Below are Fermi velocity and volume per atom for 12 crystals of three elements, as obtained from calculations with PW91 in VASP 6.6.1.

| crystal | mean Fermi velocity (×10⁵ m/s) | volume per atom (Å³) |
|---|---|---|
| ZnFeO2 (P4/mmm) | 1.9 | 10.20 |
| MnAl2Co (P4/mmm) | 3.0 | 12.12 |
| TiAlCo2 (P4/mmm) | 2.7 | 12.37 |
| AlCo2Mo (P4/mmm) | 2.3 | 12.60 |
| NbAlCo2 (P4/mmm) | 2.5 | 13.22 |
| TaAlCo2 (P4/mmm) | 2.7 | 13.24 |
| TiAl2Rh (P4/mmm) | 3.6 | 15.00 |
| TiNb2Re (P2/m) | 3.9 | 16.75 |
| LaNi2Si (R-3m) | 4.2 | 17.64 |
| Cd2AsH (P4/mmm) | 7.7 | 18.94 |
| CaLiZn2 (F-43m) | 4.4 | 19.30 |
| CaLiPb2 (F-43m) | 6.1 | 28.99 |

Crystals with a larger volume per atom tend to have a higher Fermi velocity as well. NbAlCo2 and MnAl2Co do not follow this tendency. NbAlCo2 has the larger volume per atom (13.22 Å³ against 12.12 Å³), but its Fermi velocity is lower (2.5 ×10⁵ m/s against 3.0 ×10⁵ m/s). Averaged over the 5 entries that contain cobalt, the Fermi velocity is 2.6 ×10⁵ m/s, compared with 4.5 ×10⁵ m/s for the rest.